### Calculated elastic constant C12 and minimum optical phonon frequency of crystals that contain iron

For each of 19 crystals that contain iron, the table gives elastic constant C12 and minimum optical phonon frequency. The values come from calculations with MACE-MPA-0, carried out in MACE.

```
crystal	structure	C12 (GPa)	min. optical phonon at Γ (cm⁻¹)
Fe5Pd3Pt2	R-3m	162	17
La2FeBiO6	P-6m2	115	39
Fe4Co3Pt	P4/mmm	136	75
Fe3Mo3Sn2	R-3m	149	76
Sc2Al4FeGe2	I4/mmm	66	92
FeCoNi9Pt	P4mm	174	92
FePd	R-3m	121	102
FeBiSO2	P4mm	92	106
FeNi4CuS8	F-43m	75	114
FeCo4CuS8	F-43m	87	119
FeCoNiPt	P4mm	252	126
ScFeO3	R32	145	129
FeMoB	P-62m	138	135
Cr3FeSi4	R3	102	143
FeCu3	Fm-3m	154	155
NaLiFe2P2	P4mm	42	167
ZnFeCo2	P4/mmm	143	175
MnFeB2	I-4m2	178	188
VAlFe2	Heusler	149	248
```

The highest elastic constant C12 in the table belongs to FeCoNiPt (252 GPa), the lowest elastic constant C12 to NaLiFe2P2 (42 GPa). A relation between elastic constant C12 and minimum optical phonon frequency cannot be made out from these values. Among the 4 crystals that contain platinum, the elastic constant C12 averages 181 GPa. The other crystals average 117 GPa.